# Films with (11-20) faces compared by ionisation energy and minimum direct gap

We calculate the ionisation energy and minimum direct gap of 15 films with (11-20) faces. We use PBEsol and run the calculations in GPAW. The table below shows the results.

```json
[
  {"crystal": "Ba2PCl(11-20)", "crystal structure": "R-3m", "film": "6.9 Å", "ionisation energy (eV)": 2.9, "minimum direct gap (eV)": 0.58},
  {"crystal": "SiGeSn2(11-20)", "crystal structure": "P3m1", "film": "8.4 Å, H-capped", "ionisation energy (eV)": 4.6, "minimum direct gap (eV)": 1.15},
  {"crystal": "SiGe5C2(11-20)", "crystal structure": "P3m1", "film": "3.6 Å", "ionisation energy (eV)": 4.7, "minimum direct gap (eV)": 0.46},
  {"crystal": "InBAs2(11-20)", "crystal structure": "P3m1", "film": "7.5 Å", "ionisation energy (eV)": 4.7, "minimum direct gap (eV)": 0.80},
  {"crystal": "GeSn(11-20)", "crystal structure": "R-3m", "film": "4.3 Å, H-capped", "ionisation energy (eV)": 4.9, "minimum direct gap (eV)": 1.78},
  {"crystal": "ZnCdNCl(11-20)", "crystal structure": "R3m", "film": "5.2 Å", "ionisation energy (eV)": 5.0, "minimum direct gap (eV)": 0.97},
  {"crystal": "Ga2AsN(11-20)", "crystal structure": "P3m1", "film": "3.6 Å", "ionisation energy (eV)": 5.2, "minimum direct gap (eV)": 2.05},
  {"crystal": "CdSnP2(11-20)", "crystal structure": "R3m", "film": "4.2 Å", "ionisation energy (eV)": 5.5, "minimum direct gap (eV)": 1.44},
  {"crystal": "Cd3TeSe2(11-20)", "crystal structure": "P3m1", "film": "8.8 Å", "ionisation energy (eV)": 5.5, "minimum direct gap (eV)": 1.30},
  {"crystal": "BeGeAs2(11-20)", "crystal structure": "P3m1", "film": "3.8 Å", "ionisation energy (eV)": 5.6, "minimum direct gap (eV)": 1.55},
  {"crystal": "GaP(11-20)", "crystal structure": "wurtzite", "film": "5.7 Å", "ionisation energy (eV)": 5.7, "minimum direct gap (eV)": 1.45},
  {"crystal": "CdZnS2(11-20)", "crystal structure": "P3m1", "film": "5.9 Å", "ionisation energy (eV)": 6.1, "minimum direct gap (eV)": 2.26},
  {"crystal": "MgZnCd2S4(11-20)", "crystal structure": "P3m1", "film": "8.0 Å", "ionisation energy (eV)": 6.2, "minimum direct gap (eV)": 2.21},
  {"crystal": "MgCdSeS(11-20)", "crystal structure": "P3m1", "film": "8.3 Å", "ionisation energy (eV)": 6.3, "minimum direct gap (eV)": 2.29},
  {"crystal": "KYF4(11-20)", "crystal structure": "R-3m", "film": "5.9 Å", "ionisation energy (eV)": 7.9, "minimum direct gap (eV)": 6.33}
]
```

Crystals with a higher ionisation energy mostly have a larger minimum direct gap as well. An exception is Cd3TeSe2(11-20) against GeSn(11-20). Its ionisation energy is higher (5.5 eV against 4.9 eV), yet its minimum direct gap is smaller (1.30 eV against 1.78 eV). The 3 crystals that contain sulfur have a mean ionisation energy of 6.2 eV. The others have a mean of 5.2 eV. Ba2PCl(11-20) shows the lowest ionisation energy, 2.9 eV. KYF4(11-20) shows the highest, 7.9 eV.